Point defects in crystals that contain cadmium, with calculated substitution energy and change in volume per atom

The table below lists substitution energy and change in volume per atom for 7 point defects in crystals that contain cadmium, calculated with PBE in VASP 6.6.1.

| crystal | crystal structure | defect | substitution energy (eV) | change in volume (%) |
|---|---|---|---|---|
| MgCd3 | P6_3/mmc | In-doped, cell of 24 atoms | 0.2 | 1.07 |
| Zn2CdS3 | P3m1 | Cu-doped, cell of 36 atoms | 1.8 | -0.62 |
| In2CdO4 | spinel | Ti-doped, cell of 28 atoms | -3.4 | -1.05 |
| Cd3HgTe4 | R3m | Se-doped, cell of 32 atoms | -0.2 | -1.15 |
| Cd2TeSe | P3m1 | As-doped, cell of 36 atoms | 1.4 | -1.38 |
| VCdAgO4 | Pnma | Cu-doped, cell of 28 atoms | 0.0 | -1.48 |
| Cd5HgTe5S | P3m1 | P-doped, cell of 36 atoms | 1.5 | -2.09 |

Among these crystals the substitution energy is highest for Cu-doped Zn2CdS3 (1.8 eV) and lowest for Ti-doped In2CdO4 (-3.4 eV). In this table the substitution energy and the change in volume per atom show no clear relation.

The defects are neutral, and their energies refer to atoms exchanged with the pure elements.